### Calculated ionisation energy, minimum direct gap and electron affinity of films that contain arsenic

The table below lists the ionisation energy, minimum direct gap and electron affinity of 17 films that contain arsenic, and every value in it was calculated with revTPSS in VASP. Before these calculations, the crystal structures had already been relaxed with a different method, PBEsol.

| crystal | crystal structure | film | ionisation energy (eV) | minimum direct gap (eV) | electron affinity (eV) |
|---|---|---|---|---|---|
| SrCd2As2(0001) | P-3m1 | 14.7 Å | 4.05 | 0.4 | 3.6 |
| Al3SbAs2(010) | Imm2 | 18.6 Å | 4.90 | 1.1 | 4.4 |
| In3AsPN(100) | Imm2 | 4.0 Å | 4.69 | 0.5 | 4.2 |
| Al2InAs2P(100) | I-4m2 | 8.1 Å | 5.21 | 1.5 | 4.2 |
| GaIn4As4P(100) | I-4m2 | 8.4 Å | 4.94 | 1.0 | 3.9 |
| In2AsP(11-20) | P3m1 | 8.4 Å | 5.25 | 1.5 | 3.8 |
| InAs(110) | – | 9 Å, As at the surface | 4.93 | 1.0 | 3.9 |
| Al2AsP(11-20) | R3m | 17.7 Å | 5.54 | 1.4 | 4.5 |
| Ga2In2Sb3As(11-20) | – | 9 Å, As at the surface | 4.90 | 1.2 | 3.8 |
| GaAs(110) | zinc blende | 8.0 Å | 4.98 | 1.4 | 4.0 |
| GaIn2As2P(010) | Cm | 6.2 Å | 5.04 | 0.9 | 4.6 |
| GaInAs2(11-20) | R3m | 8.3 Å | 4.97 | 1.2 | 3.9 |
| AsP(11-20) | R3m | 5.4 Å | 4.98 | 0.6 | 4.7 |
| Al2InAsP2(11-20) | P3m1 | 8.0 Å | 5.42 | 1.5 | 4.2 |
| AlGa2SbAs2(100) | Imm2 | 8.3 Å | 4.81 | 0.8 | 4.1 |
| GaIn2As3(100) | I-4m2 | 8.4 Å | 4.89 | 1.0 | 3.9 |
| Ga5As2P3(11-20) | R3m | 7.8 Å | 5.19 | 1.6 | 4.1 |

The ionisation energy and the minimum direct gap generally go up together here: where the ionisation energy is higher, the minimum direct gap is usually larger too. The comparison of GaIn2As2P(010) with Ga2In2Sb3As(11-20) goes against the trend. Although GaIn2As2P(010) has the higher ionisation energy of the two, 5.04 eV rather than 4.90 eV, its minimum direct gap is smaller: 0.9 eV against 1.2 eV. We see the same kind of exception when we compare AsP(11-20) with Al3SbAs2(010). The ionisation energy of AsP(11-20) is higher, 4.98 eV rather than 4.90 eV, but its minimum direct gap is smaller, with 0.6 eV for AsP(11-20) and 1.1 eV for Al3SbAs2(010). A similar ionisation energy does not guarantee a similar minimum direct gap, as GaInAs2(11-20) and AsP(11-20) show. With 4.97 eV and 4.98 eV, their ionisation energy hardly differs, but the minimum direct gap is 1.2 eV and 0.6 eV respectively. If we sort the table by minimum direct gap, Ga5As2P3(11-20) comes out on top with 1.6 eV, and SrCd2As2(0001) sits at the bottom with 0.4 eV.